The table below lists the band gap and electron affinity of 11 films that contain oxygen, all of which were calculated with PBEsol in VASP 6.6.1. All calculations were done on structures that had previously been relaxed with PBE.

| crystal | crystal structure | film | band gap (eV) | electron affinity (eV) |
|---|---|---|---|---|
| Li2PdO2(010) | Immm | 3.8 Å | 1.22 | 2.646 |
| Mg2ZnO3(001) | Immm | 18.1 Å | 1.45 | 2.998 |
| TiO2(001) | – | 7 Å, O at the surface | 1.50 | 4.796 |
| MgZn2O3(110) | Cmc2_1 | 9.7 Å | 1.79 | 3.962 |
| Sc2O3(0001) | R-3c | 4.8 Å | 2.52 | 1.467 |
| NbBO4(110) | I4_1/amd | 8.9 Å | 2.56 | 5.321 |
| MgV2O6(010) | C2/m | 6.9 Å | 2.79 | 4.761 |
| LaLuO3(11-20) | P3m1 | 7.5 Å | 2.89 | 1.336 |
| HfO2(100) | P4_2/mnm | 7.3 Å | 3.68 | 3.943 |
| ScAlO3(11-20) | R3c | 10.2 Å | 3.86 | 2.884 |
| HfSiO4(110) | I4_1/amd | 4.7 Å | 3.87 | 4.023 |

The band gap ranges from 1.22 eV for Li2PdO2(010), which has the smallest band gap, up to 3.87 eV for HfSiO4(110), which has the largest band gap. Knowing the electron affinity of a crystal in this table does not give a clear indication of its band gap. With an electron affinity of 3.962 eV, MgZn2O3(110) is very close to HfO2(100) at 3.943 eV, yet the band gap of MgZn2O3(110) is 1.79 eV compared with 3.68 eV for HfO2(100).